We take 7 crystals that contain sulfur and compare their formation energy and mean nearest-neighbour distance, calculated with PET-OMat-S using UPET 0.3.1.

```
crystal,structure,formation energy (eV/atom),mean nearest-neighbour distance (Å)
HfSeS,Cm,-1.454,2.5979
ZnAl2S4,spinel,-1.025,2.3741
TiHS2,Cmcm,-0.894,2.0266
Na3BSe2S,Cc,-0.854,2.3219
Zn6TeSeS4,P3m1,-0.702,2.3907
Ni3S2,R32,-0.358,2.2456
Pd4Te3S5,R3,-0.191,2.4811
```

Looking at formation energy, the range runs from -1.454 eV/atom for HfSeS up to -0.191 eV/atom for Pd4Te3S5. Plot mean nearest-neighbour distance against formation energy for this set and you get a scatter without an obvious trend. The mean formation energy is -1.003 eV/atom for the 3 crystals that contain selenium and -0.617 eV/atom for all the others.